The table lists the defect formation energy, outward shift of the neighbours and maximum shift of a host atom of 15 point defects in crystals that contain tin, which we calculate with MACE-MPA-0 in MACE 0.3.16.

| crystal | crystal structure | defect | defect formation energy (eV) | mean outward shift of neighbours (Å) | max. shift of a host atom (Å) |
|---|---|---|---|---|---|
| Al2Ga2SnO8 | C2/m | Al vacancy, cell of 38 atoms | 12.4 | 0.2 | 0.504 |
| SiSnC | P3m1 | Sn-on-Si antisite (3-fold site), cell of 24 atoms | 0.7 | 0.2 | 0.198 |
| Si3GeSn2 | P3m1 | Sn-on-Ge antisite, cell of 24 atoms | 0.4 | 0.1 | 0.150 |
| PtSn2Se3S3 | – | S vacancy (site 1 of 3), sheet, cell of 26 atoms | 1.2 | 0.1 | 0.228 |
| YAuSn | half-Heusler | Y-on-Au antisite, cell of 24 atoms | 3.7 | 0.1 | 0.147 |
| Ge3Sn3N8 | R-3m | Sn-on-Ge antisite, cell of 28 atoms | 0.5 | 0.1 | 0.105 |
| Ca3SnO | Pm-3m | O vacancy, cell of 34 atoms | 6.9 | 0.1 | 0.077 |
| Al4SnO8 | C2/m | O vacancy (next to 1 Al), cell of 25 atoms | 5.4 | 0.0 | 0.338 |
| GeSn2Te2Se | P3m1 | Sn-on-Se antisite, cell of 24 atoms | 1.2 | 0.0 | 0.104 |
| SnO2 | P4_2/mnm | O vacancy, +3% biaxial strain in the (001) plane, cell of 23 atoms | 4.3 | 0.0 | 0.124 |
| LaSn3 | Cu3Au type | Sn vacancy, cell of 31 atoms | 0.0 | −0.1 | 0.099 |
| SnBiSbTe4 | – | Te vacancy (next to 3 Bi and 3 Sn), sheet, cell of 27 atoms | 1.4 | −0.1 | 0.235 |
| Sr2SnS4 | Ama2 | S-on-Sn antisite, cell of 28 atoms | 3.1 | −0.1 | 0.665 |
| SiGeSn | P3m1 | Si-on-Sn antisite (next to 1 Ge and 3 Si), cell of 36 atoms | −0.2 | −0.2 | 0.187 |
| Si3Sn | Pmn2_1 | Si vacancy (next to 4 Si), cell of 31 atoms | 1.3 | −0.6 | 2.169 |

Comparing the defect formation energy with the maximum shift of a host atom, we see no consistent pattern. The maximum shift of a host atom spans from 0.077 Å for the O vacancy in Ca3SnO to 2.169 Å for the Si vacancy in Si3Sn.